Table of electronic permittivity and minimum direct gap for crystals that contain nitrogen

Using the unnamed code with r2SCAN, electronic permittivity and minimum direct gap were computed for 11 crystals that contain nitrogen, and these values make up the table below. Before these calculations, all structures were relaxed with a different method, PBEsol. Keep in mind that the mean atomic mass follows from the formula alone.

```
crystal    structure  electronic relative permittivity  mean atomic mass (u)  minimum direct gap (eV)
MgSiN2          R-3m                               4.8                  20.1                    5.967
AlB2N3          P3m1                               4.6                  15.1                    5.438
MgSiN2        Pna2_1                               4.1                  20.1                    5.140
GaAlN2          P3m1                               4.8                  31.2                    3.214
ScAlGaN3        P3m1                               5.5                  30.6                    3.056
HfSi2N4          R3m                               6.6                  41.5                    2.771
BC2N          P222_1                               5.5                  12.2                    2.468
GaN         wurtzite                               5.4                  41.9                    2.348
Y3ScGa2N6         Cm                               6.2                  44.6                    2.170
ScB2N3          P3m1                               6.9                  18.1                    1.686
ZrHf2N4          R3m                               8.3                  72.0                    1.305
```

At the top of the range stands ZrHf2N4, with an electronic permittivity of 8.3. At the bottom stands MgSiN2 (Pna2_1), with 4.1. If the rows are compared pairwise, the one with the higher electronic permittivity usually has the smaller minimum direct gap. Compare MgSiN2 (R-3m) with MgSiN2 (Pna2_1). With 4.8 against 4.1, MgSiN2 (R-3m) has the higher electronic permittivity, and still its minimum direct gap is larger: 5.967 eV against 5.140 eV.